Calculated elastic constant C12, volume per atom and elastic constant C33 of crystals that contain zirconium

The table lists 16 crystals that contain zirconium with their elastic constant C12, volume per atom and elastic constant C33. All values were calculated with PET-OMat-S in UPET 0.3.1.

| crystal | structure | C12 (GPa) | volume per atom (Å³) | C33 (GPa) |
|---|---|---|---|---|
| ZrNb3Mo2C3 | P3m1 | 110 | 14.08 | 354.1 |
| Zr3HfCN3 | R3m | 133 | 12.27 | 387.6 |
| Zr2TiNbN4 | P4/mmm | 130 | 11.30 | 515.0 |
| ZrHf2C2N | P3m1 | 123 | 12.43 | 442.8 |
| Sr2ZrHfO6 | P4/mmm | 121 | 14.35 | 323.0 |
| Zr4HfN5 | R-3m | 143 | 12.04 | 371.8 |
| ZrTiGe | P4/nmm | 144 | 18.69 | 253.2 |
| ZrTiC2 | P6_3mc | 189 | 14.36 | 187.5 |
| ZrWS8 | P422 | 24 | 19.03 | 144.4 |
| Zr8Al4CN3 | P-3m1 | 75 | 16.78 | 219.9 |
| ZrTaNb2N4 | P4mm | 281 | 11.24 | 458.6 |
| Zr3Ge3N8 | R-3m | 145 | 12.20 | 321.6 |
| ZrHfMo4N6 | P3m1 | 144 | 10.73 | 637.0 |
| ZrGeN2 | R-3m | 73 | 13.22 | 256.5 |
| Zr2Fe8WMo | P3m1 | 45 | 13.24 | 233.0 |
| ZrTi2Cr2N5 | R3m | 162 | 9.74 | 345.4 |

The volume per atom and the elastic constant C33 tend to move in opposite ways. A larger volume per atom usually comes with a lower elastic constant C33. ZrTi2Cr2N5 and ZrHf2C2N are a counterexample. With 12.43 Å³ against 9.74 Å³, ZrHf2C2N has the larger volume per atom. But its elastic constant C33 is higher: 442.8 GPa, against 345.4 GPa for ZrTi2Cr2N5. Split the table in two. The 10 crystals that contain nitrogen have a mean volume per atom of 12.20 Å³. The remaining ones average 15.62 Å³. Of all crystals here, ZrWS8 has the largest volume per atom. Its value is 19.03 Å³. The smallest volume per atom belongs to ZrTi2Cr2N5, with 9.74 Å³.